# Overview of defect formation energy, maximum shift of a host atom and outward shift of the neighbours for point defects in crystals that contain tantalum

The table below lists the defect formation energy, maximum shift of a host atom and outward shift of the neighbours of 12 point defects in crystals that contain tantalum, all calculated with MACE-MPA-0 in MACE.

| crystal | crystal structure | defect | defect formation energy (eV) | max. shift of a host atom (Å) | mean outward shift of neighbours (Å) |
|---|---|---|---|---|---|
| Ba2ScTaO6 | Pmm2 | O vacancy (site 4 of 5), cell of 29 atoms | 6.353 | 0.16 | 0.12 |
| Sr2TaGaO6 | I4/m | O vacancy (6-fold site), cell of 29 atoms | 6.037 | 0.57 | −0.29 |
| ScTaPb2O6 | Amm2 | O vacancy (next to 1 Pb, 1 Sc and 1 Ta), cell of 29 atoms | 5.296 | 0.33 | 0.15 |
| ScTaSi2O8 | I-4m2 | O vacancy (site 2 of 2), cell of 35 atoms | 5.146 | 0.27 | −0.18 |
| K2TaNbO6 | P4/mmm | O vacancy (next to 2 Ta), cell of 29 atoms | 5.097 | 0.16 | 0.16 |
| Ta3NbO10 | Pm | O vacancy (site 2 of 10), cell of 27 atoms | 4.938 | 0.24 | 0.08 |
| TaW5Mo2 | Pm | W vacancy (next to 2 Mo, 2 Ta and 4 W), cell of 31 atoms | 3.671 | 0.06 | −0.02 |
| TaAl7CuMo2 | Cm | Al vacancy (next to 7 Al, 3 Mo and 2 Ta), cell of 32 atoms | 2.272 | 0.15 | −0.04 |
| Ta2Nb2C3 | R3m | C vacancy (next to 6 Ta), cell of 27 atoms | 1.377 | 0.10 | 0.01 |
| HfTa2C3 | P-3m1 | Ta-on-Hf antisite, cell of 24 atoms | 0.937 | 0.03 | −0.03 |
| TaNiSi | half-Heusler | Ni-on-Ta antisite, cell of 24 atoms | 0.650 | 0.08 | 0.06 |
| Ta2Cu3Ag | P3m1 | Cu-on-Ag antisite, cell of 24 atoms | −0.122 | 0.09 | −0.03 |

In this table the outward shift of the neighbours and the defect formation energy do not seem to be related in any clear way. In terms of outward shift of the neighbours, the O vacancy in Sr2TaGaO6 sits at the low end with −0.29 Å and the O vacancy in K2TaNbO6 at the high end with 0.16 Å.

For the defect energies, atoms are exchanged with the pure elements, and the defects carry no charge.